## Table of minimum direct gap, ionisation energy and surface energy for films that contain tellurium

In this exercise we work with 9 films that contain tellurium, whose minimum direct gap, ionisation energy and surface energy were computed at the r2SCAN+rVV10 level in the unnamed code.

```
crystal            crystal structure    film  minimum direct gap (eV)  ionisation energy (eV)  surface energy (J/m²)
SnPb2Te2Se(10-10)              P-3m1  15.7 Å                      0.6                     4.5                  0.482
CdPbTe2(11-20)                  R-3m  11.2 Å                      0.4                     4.8                  0.505
Pb5Te3Se2(11-20)                R-3m   8.9 Å                      1.3                     4.9                  0.421
PbTe(110)                  rock salt  13.5 Å                      1.1                     4.9                  0.439
Cu2GeTeS2(100)                  Imm2   7.8 Å                      0.5                     5.1                  0.518
HgZnTe2(110)                   I-42d  13.4 Å                      1.2                     5.2                  0.346
ZnInAsTe(11-20)                  R3m  10.7 Å                      1.1                     5.3                  0.577
MgZn2Te3(11-20)                 P3m1   6.7 Å                      2.4                     5.6                  0.446
MgZnTe2(110)                   I-42d  11.1 Å                      2.6                     5.7                  0.451
```

Ionisation energy and minimum direct gap tend to move together here, a higher ionisation energy mostly coming with a larger minimum direct gap. Against the tendency, ZnInAsTe(11-20) combines a higher ionisation energy than Pb5Te3Se2(11-20) (5.3 eV against 4.9 eV) with a minimum direct gap that is smaller (1.1 eV against 1.3 eV). Splitting the table helps. For the 4 crystals that contain zinc, the mean ionisation energy is 5.5 eV, and for the remaining ones it is 4.8 eV.